### Distance to the site's neighbours and change in volume per atom of point defects in crystals that contain tungsten

Here we look at 11 point defects in crystals that contain tungsten. For each one, the table gives the distance to the site's neighbours and change in volume per atom, calculated with PET-OMat-S+D3(BJ) using UPET 0.3.1.

| crystal | crystal structure | defect | mean distance to neighbours (Å) | change in volume (%) |
|---|---|---|---|---|
| W4Se5S3 | Cm | Bi-doped, cell of 24 atoms | 2.85 | 2.183 |
| WMo3TeS7 | P3m1 | Sc-doped, cell of 36 atoms | 2.66 | 0.557 |
| W2TeSe2S | P3m1 | 8.33% Br | 2.65 | 0.584 |
| W2TeS3 | P-3m1 | 25% In | 2.59 | 4.714 |
| WMo3Se5S3 | P3m1 | Cl-doped, cell of 36 atoms | 2.53 | 0.552 |
| W2Mo2TeS7 | P3m1 | Cl-doped, cell of 36 atoms | 2.51 | 0.198 |
| W4TeS7 | P3m1 | Sc-doped, cell of 36 atoms | 2.51 | 1.016 |
| W2Mo2Se3S5 | P3m1 | Nb-doped, cell of 36 atoms | 2.46 | 0.189 |
| W3MoSe3S5 | Cm | 10% P | 2.45 | -0.443 |
| WMo3S8 | Pmm2 | Re-doped, cell of 24 atoms | 2.39 | -0.195 |
| HfWO5 | Cc | Ta-doped, cell of 28 atoms | 2.01 | 0.277 |

The change in volume per atom spans a range from -0.443 % for W3MoSe3S5 with 10% P up to 4.714 % for W2TeS3 with 25% In. These are the smallest and largest values in the table. Comparing any two crystals in the table, the one with the larger distance to the site's neighbours will usually have the larger change in volume per atom too. This is a general pattern rather than a rule without exceptions. One exception is given by Sc-doped WMo3TeS7 and W2TeS3 with 25% In, with values of distance to the site's neighbours of 2.66 Å and 2.59 Å and values of change in volume per atom of 0.557 % and 4.714 %. Here the crystal with the larger distance to the site's neighbours, Sc-doped WMo3TeS7, has the smaller change in volume per atom.